### Crystals of space group P-42m that contain phosphorus: formation energy, lattice parameter a and density

We run SevenNet-0 calculations in SevenNet on 8 crystals of space group P-42m that contain phosphorus and collect their formation energy, lattice parameter a and density in the table below. One column is not a calculated result: the mean atomic mass, which we read off the formula.

```
crystal     formation energy (eV/atom)  mean atomic mass (u)  a (Å)  density (g/cm³)
Al4SbAsP2                       -0.456                    46  5.693              3.3
Mg2CdCu3P4                      -0.163                    48  5.660              4.4
Zn2CdSb2P4                       0.150                    68  5.955              4.6
ZnCd2Sb2P4                       0.163                    73  6.210              4.7
Ga4SbAsP2                       -0.306                    67  5.684              4.8
Zn2CdP2                          0.016                    61  5.861              4.9
MgCd2Cu3P4                      -0.057                    56  5.706              5.0
In4SbAsP2                       -0.164                    90  6.156              5.0
```

Of all these crystals, Mg2CdCu3P4 shows the smallest lattice parameter a at 5.660 Å, while ZnCd2Sb2P4 reaches 6.210 Å, the largest lattice parameter a here. If we compare any two crystals, the one with the higher mean atomic mass most often has the larger lattice parameter a as well.

Take Ga4SbAsP2 and MgCd2Cu3P4. The mean atomic mass of Ga4SbAsP2 is higher, 67 u against 56 u, but its lattice parameter a, 5.684 Å, is smaller than that of MgCd2Cu3P4, 5.706 Å. We change a single element down the group, and the lattice parameter a follows no single direction: Al4SbAsP2 5.693 Å, Ga4SbAsP2 5.684 Å, In4SbAsP2 6.156 Å.